Table of minimum optical phonon frequency, bulk modulus, Young's modulus and maximum zone-centre phonon frequency without LO shift: crystals of space group Pm

I computed the minimum optical phonon frequency, bulk modulus, Young's modulus and maximum zone-centre phonon frequency without LO shift for 15 crystals of space group Pm with MACE-MPA-0, using MACE, and collect the results in the following table.

```
crystal     min. optical phonon at Γ (cm⁻¹)  bulk modulus (GPa)  Young's modulus (GPa)  max. phonon at Γ, no LO shift (cm⁻¹)
GaInTeS                               41.64                  23                     27                                307.32
Mn2ZnCdTe4                            28.60                  38                     35                                178.84
ZnCd2HgSe4                            23.30                  43                     41                                184.57
MgZnCd2Se4                            32.05                  44                     44                                250.03
Zn2BeHgTe4                            23.35                  47                     54                                423.31
MgZn2SnO4                             70.28                  75                     53                                503.54
HfCoSiGe                              69.12                 102                    120                                418.20
InFeH2O4                             119.30                 120                    169                               2677.53
Zr3NiSi4                              99.10                 125                    143                                390.78
Zr4Ti3VSi8                           107.96                 147                    232                                397.80
CoNi6IrSi8                            88.22                 172                    198                                398.21
HfSi5C6                               67.35                 183                    184                                791.67
NbPt4MoSi6                            46.88                 184                    221                                348.14
Zr4HfAlN6                             98.79                 241                    327                                550.48
VCo4W3P4                              91.58                 257                    288                                410.43
```

Crystals with a higher bulk modulus mostly have a higher Young's modulus as well. Not every pair follows this. For HfSi5C6 the bulk modulus is 183 GPa and for Zr4Ti3VSi8 it is 147 GPa, so HfSi5C6 has the higher bulk modulus, yet the Young's modulus of HfSi5C6, 184 GPa, is lower than that of Zr4Ti3VSi8, 232 GPa. In this table Zr4HfAlN6 has the highest Young's modulus, 327 GPa, and GaInTeS the lowest, 27 GPa. Some of these crystals exist only on paper, and calculations like mine do not show which of them can be made.